We have now calculated the minimum direct gaps for 15 crystals that contain tellurium, using HSE06 in VASP, and the results are collected in the table. For the geometry, we relied on structures relaxed earlier with PBEsol. We did not calculate the mean atomic mass. It is simply worked out from the formula.

\begin{tabular}{lrrr}
\hline
crystal & structure & minimum direct gap (eV) & mean atomic mass (u) \\
\hline
Cd2HgTe2Se & P3m1 & 0.538 & 126.6 \\
In2Au2Te3S & C2 & 0.646 & 129.8 \\
GePb4TeSe4 & R3m & 0.661 & 134.5 \\
HgPbTeSe & P3m1 & 0.695 & 153.6 \\
Cd5Te2Se2S & R3m & 1.006 & 100.7 \\
FeSbTe & P2\_1/c & 1.067 & 101.7 \\
ZnTe & P6\_422 & 1.342 & 96.5 \\
ZnCd3TeSe3 & P3m1 & 1.522 & 95.9 \\
ZnCd2Te3 & I-4m2 & 1.743 & 112.2 \\
MgZn3Te2Se2 & P3m1 & 1.746 & 79.2 \\
NaAlTe2 & I4/mcm & 1.992 & 76.3 \\
BaLi3GaTe4 & P-43m & 2.139 & 82.0 \\
KNaTe & P4/nmm & 2.863 & 63.2 \\
Zn6TeS5 & P31m & 2.964 & 56.7 \\
KYTe2 & R-3m & 3.036 & 95.8 \\
\hline
\end{tabular}

As a rough rule here, the higher the mean atomic mass, the smaller the minimum direct gap. Compare HgPbTeSe with Cd2HgTe2Se. The mean atomic mass is higher for HgPbTeSe (153.6 u against 126.6 u), but the minimum direct gap of HgPbTeSe is larger (0.695 eV against 0.538 eV). NaAlTe2 and KYTe2 break the tendency too, since KYTe2 reaches the higher mean atomic mass (95.8 u against 76.3 u) but ends up with the larger minimum direct gap (3.036 eV against 1.992 eV). Of the crystals in the table, KYTe2 has the largest minimum direct gap, at 3.036 eV, and Cd2HgTe2Se the smallest, at 0.538 eV. Averaged over the 6 crystals that contain selenium, the minimum direct gap is 1.028 eV. The other crystals average 1.977 eV. With a mean atomic mass of 96.5 u for ZnTe and 95.8 u for KYTe2, the two are close, yet the minimum direct gap is 1.342 eV for ZnTe and 3.036 eV for KYTe2.

As a caveat, this kind of calculation does not show which of these crystals can be made, and some exist only on paper.